**Computed distance to the site's neighbours, maximum gap near the Fermi level, maximum atomic spin moment and change in volume per atom, point defects in crystals that contain sulfur**

VASP 6.6.1 was used with r2SCAN to calculate the distance to the site's neighbours, maximum gap near the Fermi level, maximum atomic spin moment and change in volume per atom of the 12 point defects in crystals that contain sulfur tabulated below.

| crystal | crystal structure | defect | mean distance to neighbours (Å) | max. gap near the Fermi level (eV) | max. spin moment of an atom (μB) | change in volume (%) |
|---|---|---|---|---|---|---|
| Pb2SO5 | C2/m | 12.5% In | 2.44 | 1.310 | 0.4 | −0.863 |
| ZnS | P6_3mc | Re-doped, cell of 36 atoms | 2.32 | 1.244 | 0.6 | 0.092 |
| Mg3Se2S | I-4m2 | 10% Sb | 2.77 | 1.657 | 0.3 | 1.976 |
| ZnGa2S4 | I-4 | Sb-doped, cell of 35 atoms | 2.69 | 1.213 | 0.3 | 4.505 |
| MgS | rock salt | As-doped, cell of 54 atoms | 2.66 | 2.546 | 0.3 | 0.819 |
| HgS | P3_221 | As-doped, cell of 24 atoms | 2.50 | 0.699 | 0.3 | 0.667 |
| KYS2 | R-3m | 12.5% As | 2.90 | 1.742 | 0.3 | 2.078 |
| Zn5Se2S3 | R3m | 6.67% Ga | 2.52 | 1.560 | 0.3 | 1.421 |
| KS | P-62m | N-doped, cell of 36 atoms | 1.68 | 1.024 | 0.5 | −1.538 |
| Hf2SN2 | P-3m1 | V-doped, cell of 30 atoms | 1.96 | 0.397 | 1.0 | −1.207 |
| GeCS4 | I-4 | Sb-doped, cell of 30 atoms | 2.55 | 0.940 | 0.1 | 3.220 |
| Mg2SeS | P3m1 | As-doped, cell of 32 atoms | 2.60 | 2.171 | 0.3 | 1.419 |

Across the set, distance to the site's neighbours ranges from 1.68 Å for N-doped KS to 2.90 Å for KYS2 with 12.5% As. There is a broad tendency for a larger distance to the site's neighbours to go with a larger change in volume per atom.

The trend does not hold for Mg3Se2S with 10% Sb and Sb-doped GeCS4. Although Mg3Se2S with 10% Sb has the larger distance to the site's neighbours of the two (2.77 Å versus 2.55 Å), its change in volume per atom of 1.976 % is smaller than that of Sb-doped GeCS4 (3.220 %). Sb-doped ZnGa2S4 and As-doped MgS have nearly the same distance to the site's neighbours (2.69 Å and 2.66 Å) but clearly different values of change in volume per atom (4.505 % and 0.819 %).